Band gaps of crystals that contain fluorine: calculated values

The band gaps of 12 crystals that contain fluorine are given below. These values come from calculations with HSE06 in Quantum ESPRESSO. The crystal structures were relaxed beforehand with PBEsol. One column is not a calculated result. The mean atomic mass follows from the formula of each crystal.

<table>
<tr><th>crystal</th><th>structure</th><th>band gap (eV)</th><th>mean atomic mass (u)</th></tr>
<tr><td>AlF3</td><td>ReO3 type</td><td>9.9</td><td>21</td></tr>
<tr><td>YF3</td><td>R-3c</td><td>9.3</td><td>36</td></tr>
<tr><td>ScF3</td><td>ReO3 type</td><td>8.8</td><td>25</td></tr>
<tr><td>MgF2</td><td>fluorite</td><td>8.6</td><td>21</td></tr>
<tr><td>CaMgF4</td><td>P4/mmm</td><td>8.5</td><td>23</td></tr>
<tr><td>LiNbF6</td><td>R-3</td><td>7.4</td><td>27</td></tr>
<tr><td>Cs2PtF6</td><td>Fm-3m</td><td>4.9</td><td>64</td></tr>
<tr><td>CsMnF3</td><td>cubic perovskite</td><td>4.7</td><td>49</td></tr>
<tr><td>Cs2NiF6</td><td>Fm-3m</td><td>4.0</td><td>49</td></tr>
<tr><td>LaOF</td><td>P4/nmm</td><td>3.8</td><td>58</td></tr>
<tr><td>AgHF2</td><td>R-3m</td><td>3.5</td><td>37</td></tr>
<tr><td>LaSF</td><td>P4/nmm</td><td>2.3</td><td>63</td></tr>
</table>

Next we compare the mean atomic mass with the band gap. Crystals with a higher mean atomic mass mostly have a smaller band gap. An exception to the trend: Cs2PtF6 has a higher mean atomic mass than AgHF2 (64 u against 37 u), but a larger band gap (4.9 eV against 3.5 eV). Likewise, YF3 does not follow the tendency when set beside CaMgF4. Its mean atomic mass of 36 u is higher than the 23 u of CaMgF4. Its band gap of 9.3 eV is nevertheless larger than the 8.5 eV of CaMgF4. Of all the crystals, AlF3 has the largest band gap, with 9.9 eV. At the other end stands LaSF, with 2.3 eV. We now average the band gap over two groups. For the 3 crystals that contain caesium, the mean is 4.5 eV. For all others it is 6.9 eV.